The density of states near the Fermi level and surface energy given here for 9 films with (010) faces that contain phosphorus are results of r2SCAN calculations run in VASP.

```
crystal       crystal structure    film  DOS within 0.2 eV of the Fermi level (states/eV per atom)  surface energy (J/m²)
TaAsP(010)                 C2/m   5.0 Å                                                       0.62                   1.94
Nb4As3P(010)                 Cm   8.5 Å                                                       0.60                   2.51
TiMoP2(010)                Imm2   8.2 Å                                                       0.59                   2.60
MoP2(010)                Cmc2_1   5.6 Å                                                       0.50                   1.37
TaNbAsP(010)               Imm2  10.2 Å                                                       0.50                   2.65
WP2(010)                   C2/m   9.4 Å                                                       0.40                   1.86
Nb2AsP(010)                Imm2  15.3 Å                                                       0.40                   2.62
TaNbP2(010)                Pmm2  14.9 Å                                                       0.35                   2.81
MoAsP(010)               Cmc2_1  11.5 Å                                                       0.29                   1.07
```

The values of density of states near the Fermi level span from 0.62 states/eV per atom for TaAsP(010) down to 0.29 states/eV per atom for MoAsP(010). No clear trend links the surface energy to the density of states near the Fermi level here. The surface energy is almost equal for TiMoP2(010) and Nb2AsP(010), at 2.60 J/m² and 2.62 J/m². Their densities of states near the Fermi level differ clearly, at 0.59 states/eV per atom and 0.40 states/eV per atom.